This memo covers 8 crystals of space group Pm-3n. For each one the table gives volume per atom and density, as calculated with BLYP in VASP 6.6.1.

```
crystal,volume per atom (Å³),density (g/cm³)
Tl,35.84,9.5
In,31.88,6.0
Hf,23.22,12.8
Ag,19.94,9.0
Li,19.89,0.6
W,17.04,17.9
Ru,14.95,11.2
B,6.39,2.8
```

Of all the crystals listed, W has the highest density (17.9 g/cm³) and Li the lowest (0.6 g/cm³). There is no obvious pattern connecting density with volume per atom in the table. The relation we use is simple. Divide the mean atomic mass (in u) by the volume per atom (in Å³) and multiply by 1.6605, which gives the density in g/cm³.